Distance to the site's neighbours and change in volume per atom for a set of point defects in crystals that contain gallium

Calculations with SevenNet-0 in SevenNet gave the distance to the site's neighbours and change in volume per atom of 10 point defects in crystals that contain gallium, which are listed here.

```
crystal     crystal structure                      defect  mean distance to neighbours (Å)  change in volume (%)
Li5GaTeN2              P4/mmm  As-doped, cell of 36 atoms                            2.785                 -2.83
Ga2Te5                   I4/m                      25% Zn                            2.706                 -0.56
AlGaIn5N7                 R3m  As-doped, cell of 42 atoms                            2.564                  3.19
InGaZnO4                  R3m   F-doped, cell of 28 atoms                            2.338                  2.19
Sc2GaInN4              I4/mmm  Co-doped, cell of 32 atoms                            2.236                 -0.74
Al2GaIn4P7                R3m                    8.33% Zn                            2.401                 -1.15
Al2GaN3                    Cm  Si-doped, cell of 36 atoms                            1.791                 -0.70
GaSb              zinc blende                    6.25% Cd                            2.814                  0.94
Ga4In2Sb5P                 Pm  Hg-doped, cell of 24 atoms                            2.793                 -0.51
GaAu                     Pnma                      25% Si                            2.782                 -0.42
```

Sorting by the change in volume per atom does not bring the distance to the site's neighbours into any recognizable order. Averaged over the 3 crystals that contain aluminium, the distance to the site's neighbours is 2.252 Å, against 2.636 Å for the rest. At 2.814 Å, the distance to the site's neighbours of GaSb with 6.25% Cd is the largest in the set. That of Si-doped Al2GaN3, 1.791 Å, is the smallest.